Sheets that contain scandium: computed energy above the bulk and band gap

Using VASP with r2SCAN+rVV10, the energy above the bulk and band gap were calculated for 8 sheets that contain scandium, and the table below gives the values.

\begin{tabular}{lrrr}
\hline
crystal & form & energy above the bulk (J/m²) & band gap (eV) \\
\hline
ScGe2SbS5 & 2 layers & 0.45 & 0.00 \\
ScInTe3 & 2 layers & 0.26 & 0.82 \\
ScGeBiTe4 & single layer & 0.38 & 1.04 \\
Sc2Ge2S5 & 2 layers & 0.28 & 1.07 \\
Sc2Ge2Se5 & single layer & 0.27 & 1.08 \\
Sc2CCl2 & 3 layers & 0.25 & 1.12 \\
ScBiTe2S & single layer & 0.44 & 1.15 \\
ScSbSe3 & single layer & 0.36 & 1.39 \\
\hline
\end{tabular}

Here, band gap and energy above the bulk vary without any clear connection between them. Of all the entries, ScGe2SbS5 reaches the highest energy above the bulk and Sc2CCl2 the lowest energy above the bulk, at 0.45 J/m² and 0.25 J/m² respectively.